Calculated mean nearest-neighbour distance and band gap for 7 crystals of space group C222_1 are tabulated here. Method: PBEsol, program: CP2K 2026.2. The mean atomic mass follows directly from the formula and is not a calculated value. As is usual for PBEsol, the calculated band gaps tend to fall short of measured ones.

| crystal | mean nearest-neighbour distance (Å) | mean atomic mass (u) | band gap (eV) |
|---|---|---|---|
| SiGeO4 | 1.659 | 27.5 | 4.021 |
| SnSiO4 | 1.701 | 35.1 | 2.710 |
| Ti3Pt3SiGe2 | 2.537 | 100.2 | 0.929 |
| GePb3C2 | 2.401 | 119.7 | 0.000 |
| ScGaSb2 | 2.840 | 89.5 | 0.000 |
| YGaSb2 | 2.885 | 100.5 | 0.000 |
| LaGaSb2 | 2.936 | 113.0 | 0.000 |

The mean nearest-neighbour distance spans 1.659 Å (SiGeO4) to 2.936 Å (LaGaSb2). As a rule, though not without exceptions, a crystal with a larger mean nearest-neighbour distance has a smaller band gap. Ti3Pt3SiGe2 and GePb3C2 run against this: Ti3Pt3SiGe2 has the larger mean nearest-neighbour distance (2.537 Å against 2.401 Å), yet its band gap is larger, 0.929 eV against 0.000 eV. Replacing one element by the next one down its group raises the mean nearest-neighbour distance at every step: ScGaSb2 2.840 Å, YGaSb2 2.885 Å, LaGaSb2 2.936 Å.